### Crystals with the rock-salt structure: density, lattice parameter a and lattice thermal conductivity at 300 K

The table below lists 6 crystals with the rock-salt structure with their density, lattice parameter a and lattice thermal conductivity at 300 K. All values were calculated with PET-MAD-S 1.6 in UPET 0.3.1.

```
crystal,density (g/cm³),a (Å),lattice thermal conductivity at 300 K (W/(m K))
SrTe,4.8,6.69,10
SrSe,4.5,6.27,16
MgSe,4.2,5.48,11
SrS,3.6,6.05,14
CaO,3.4,4.80,26
NaCl,2.2,5.60,5
```

On the whole, a higher density goes with a larger lattice parameter a in this table. Expect some exceptions. An example that breaks the pattern: MgSe (density 4.2 g/cm³, lattice parameter a 5.48 Å) and SrS (density 3.6 g/cm³, lattice parameter a 6.05 Å). Although the density of MgSe is higher, its lattice parameter a is smaller. Averaged over the 3 crystals that contain strontium, the density is 4.3 g/cm³, compared with 3.3 g/cm³ for the rest.